Using the unnamed code with PBE, we obtained the surface energy and net spin moment per atom of 11 films that contain cobalt, listed below.

```
crystal,crystal structure,film,surface energy (J/m²),net moment per atom (μB)
Al5CoNi4(110),P4/m,4.6 Å,2.1,0.019
ScTaCo2(110),P4/mmm,13.1 Å,1.7,0.237
FeCoB2(010),P2_1/m,4.5 Å,3.1,0.302
Ti2MnCo(110),P4/mmm,6.3 Å,2.4,0.310
GaCoAgO3(100),Pmn2_1,8.0 Å,0.3,0.502
LuMnCoSi2(100),I-4m2,3.9 Å,1.8,0.739
CoCu(11-20),WC type,8.7 Å,1.9,0.839
Co2CuAg(110),P4mm,5.7 Å,1.5,0.907
Co2Pt3Rh(101),P4/mmm,10.6 Å,2.0,0.920
CoNi2Pd(010),C2/m,7.8 Å,2.0,0.926
FeCo3B2(110),Fmm2,7.3 Å,2.6,0.928
```

Across these crystals, the surface energy gives little guide to the net spin moment per atom. The net spin moment per atom is largest for FeCo3B2(110) (0.928 μB) and smallest for Al5CoNi4(110) (0.019 μB).